**Mean nearest-neighbour distance and minimum direct gap for crystals that contain zirconium**

Below you will find 10 crystals that contain zirconium. Their mean nearest-neighbour distance and minimum direct gap were computed with PBEsol+U in VASP. Unlike the other columns, the mean atomic mass is taken from the formula and not from the calculations.

\begin{tabular}{lrrrr}
\hline
crystal & structure & mean nearest-neighbour distance (Å) & mean atomic mass (u) & minimum direct gap (eV) \\
\hline
ZrTiSe4 & P-4m2 & 2.638 & 75.8 & 0.3 \\
ZrTiS4 & P-4m2 & 2.494 & 44.6 & 0.7 \\
ZrHfSi2O8 & Immm & 1.850 & 37.8 & 1.6 \\
Sr2ZrTiO6 & Fm-3m & 2.146 & 41.0 & 2.7 \\
Sr2ZrTiO6 & P4/mmm & 2.151 & 41.0 & 2.7 \\
Ba2ZrTiO6 & Amm2 & 2.157 & 51.0 & 2.8 \\
ZrTiO4 & P-4m2 & 2.009 & 33.8 & 2.9 \\
BaZrAl2O6 & R32 & 1.990 & 37.9 & 3.1 \\
Zr3HfO8 & Cmmm & 2.085 & 48.3 & 3.6 \\
SrZrO3 & I4/mcm & 2.187 & 45.4 & 3.7 \\
\hline
\end{tabular}

If you compare pairs of crystals, the one with the higher mean atomic mass mostly also has the larger mean nearest-neighbour distance. Compare Ba2ZrTiO6 with ZrTiS4: Ba2ZrTiO6 has a higher mean atomic mass (51.0 u versus 44.6 u), and still its mean nearest-neighbour distance of 2.157 Å is smaller than the 2.494 Å of ZrTiS4. The largest mean nearest-neighbour distance in the table belongs to ZrTiSe4 (2.638 Å). The smallest mean nearest-neighbour distance belongs to ZrHfSi2O8 (1.850 Å).